# Computed defect formation energy and gap between filled and empty levels of point defects in crystals that contain oxygen

Here is a table of 11 point defects in crystals that contain oxygen with their defect formation energy and gap between filled and empty levels, all calculated with PBE in SIESTA.

```
crystal	crystal structure	defect	defect formation energy (eV)	gap between filled and empty levels (eV)
BeO	wurtzite	O interstitial, +2.4% biaxial strain in the (0001) plane, cell of 37 atoms	8.68	5.675
ScAl2GaO6	R3	Ga-on-Al antisite (site 1 of 2), cell of 40 atoms	3.12	3.994
Sr2ZrHfO6	P4/mbm	Zr-on-Hf antisite, cell of 40 atoms	0.33	3.699
KNaSb2O6	R3	Na-on-K antisite, cell of 40 atoms	0.13	2.498
MgZnO2	Cm	O vacancy (next to 1 Mg and 3 Zn), −2% biaxial strain in the (10-10) plane, cell of 31 atoms	4.29	2.289
LaYAl2O6	R32	O vacancy (5-fold site), cell of 39 atoms	6.54	1.808
GeSn3O8	Pmm2	O vacancy (site 8 of 8), cell of 23 atoms	3.19	1.190
LaZnPO	Pmmn	P vacancy, +0.5% biaxial strain in the (100) plane, cell of 31 atoms	2.49	0.000
ScAgO2	P6_3/mmc	Sc vacancy, cell of 31 atoms	12.61	0.000
CsNaH2O2	Pm	Na interstitial, cell of 49 atoms	0.47	0.000
Ga2CdO4	spinel	H interstitial, cell of 29 atoms	1.39	0.000
```

In this table there is no clear relation between the gap between filled and empty levels and the defect formation energy.